We calculated the minimum direct gap, mean nearest-neighbour distance and density of 8 crystals that contain phosphorus with BLYP+D3, using SIESTA. The table collects the results. Unlike the other columns, the mean atomic mass is taken from the formula alone.

```
crystal,minimum direct gap (eV),mean nearest-neighbour distance (Å),mean atomic mass (u),density (g/cm³)
Al2GaSb2P (Cm),0.791,2.5186,66.36,4.0
AlIn3P4 (Cm),0.857,2.5026,61.92,4.0
GaInP2 (P3m1),0.294,2.4627,61.62,4.2
Al2GaAs2P (Cm),1.543,2.4379,50.75,3.6
Al2GaAsP2 (I-4m2),1.746,2.4207,43.43,3.3
MgGeP2 (Pna2_1),1.610,2.4040,39.72,2.9
NaLaMg4P4 (P2/m),1.041,2.6510,38.30,2.9
Al2GaPN2 (Cm),0.618,2.0072,30.45,3.6
```

Crystals with a larger minimum direct gap mostly have a lower density. AlIn3P4 and Al2GaPN2 go against this. AlIn3P4 has the larger minimum direct gap, 0.857 eV to 0.618 eV, while its density of 4.0 g/cm³ is higher than the 3.6 g/cm³ of Al2GaPN2. The minimum direct gap ranges from 0.294 eV for GaInP2 up to 1.746 eV for Al2GaAsP2.